# Results for point defects in crystals that contain selenium: defect formation energy and maximum gap near the Fermi level

For 14 point defects in crystals that contain selenium, the defect formation energy and maximum gap near the Fermi level were calculated with PBE+D3(BJ) using SIESTA. The results are tabulated below.

\begin{tabular}{lrrrr}
\hline
crystal & crystal structure & defect & defect formation energy (eV) & max. gap near the Fermi level (eV) \\
\hline
GaSe & R3m & Ga vacancy (site 2 of 2), cell of 27 atoms & 2.37 & 1.114 \\
Zn6SeS5 & P3m1 & Se interstitial, cell of 37 atoms & 2.68 & 1.110 \\
Ga4Se3S & P3m1 & Cu interstitial, cell of 33 atoms & 2.45 & 0.804 \\
BiSeBr & Pnma & Bi vacancy, cell of 23 atoms & 3.08 & 0.788 \\
GeAsSe & – & Ge vacancy (site 2 of 2), sheet, cell of 23 atoms & 2.29 & 0.752 \\
SnSeS & P3m1 & Se-on-Sn antisite (next to 6 Se), cell of 36 atoms & 1.55 & 0.702 \\
Ga2TeSe & Cm & Te vacancy (site 2 of 3), cell of 35 atoms & 2.21 & 0.607 \\
Sb4Te3Se3 & Pm & Te-on-Se antisite (site 1 of 6), cell of 40 atoms & 0.30 & 0.509 \\
Ga2In2Se3S & P3m1 & Ga vacancy (site 2 of 2), cell of 31 atoms & 2.34 & 0.453 \\
Ga8Te3Se3S2 & P3m1 & Te vacancy (site 1 of 3), cell of 47 atoms & 1.40 & 0.426 \\
ZnPbTeSe & R3m & Te-on-Pb antisite, cell of 28 atoms & 1.22 & 0.385 \\
Sb4Te5Se & R-3m & Sb vacancy (next to 3 Se and 3 Te), cell of 29 atoms & 1.79 & 0.283 \\
Sb2TeSe2 & R-3m & H interstitial, +1\% biaxial strain in the (0001) plane, cell of 36 atoms & 1.01 & 0.241 \\
Sb2Te2Se & R-3m & Sb vacancy, cell of 34 atoms & 1.81 & 0.233 \\
\hline
\end{tabular}

The defect formation energy mostly rose with the maximum gap near the Fermi level across the table. An exception appeared between the Te-on-Se antisite in Sb4Te3Se3 and the Sb vacancy in Sb2Te2Se. The maximum gap near the Fermi level was 0.509 eV for the Te-on-Se antisite in Sb4Te3Se3 and 0.233 eV for the Sb vacancy in Sb2Te2Se, but the defect formation energy was 0.30 eV and 1.81 eV, so the defect formation energy of the Te-on-Se antisite in Sb4Te3Se3 was lower. The mean maximum gap near the Fermi level was 0.383 eV for the 7 crystals that contain tellurium and 0.818 eV for all other entries. The defects were neutral, and their energies refer to atoms exchanged with the pure elements.